Calculated distance to the site's neighbours and change in volume per atom for point defects in crystals that contain selenium

Here we turn to 7 point defects in crystals that contain selenium. Their distance to the site's neighbours and change in volume per atom, as calculated with PET-OMat-S in UPET, are listed in the table that follows.

| crystal | crystal structure | defect | mean distance to neighbours (Å) | change in volume (%) |
|---|---|---|---|---|
| Y2Se2S | P-6m2 | Br-doped, −1% biaxial strain in the (0001) plane, cell of 35 atoms | 2.63 | -0.4 |
| InCuSe2 | I-42d | 12.5% Si | 2.38 | -1.6 |
| Pb2SeS | P4/mmm | 25% As | 3.04 | -0.2 |
| Cu2ZnSnSe4 | I-42m | 12.5% Ge | 2.51 | 0.1 |
| Zn2CdSeS2 | Cm | 25% P | 2.44 | 0.3 |
| Cd5Te3Se2 | R3m | 16.7% P | 2.55 | -0.6 |
| Zn5SeS4 | R3m | 20% Li | 2.54 | 0.1 |

The distance to the site's neighbours ranges from 2.38 Å for InCuSe2 with 12.5% Si up to 3.04 Å for Pb2SeS with 25% As. Within this set of crystals, the change in volume per atom and the distance to the site's neighbours vary without any clear connection between them. If we separate out the 4 crystals that contain sulfur, their mean distance to the site's neighbours comes to 2.66 Å, compared with 2.48 Å for the others.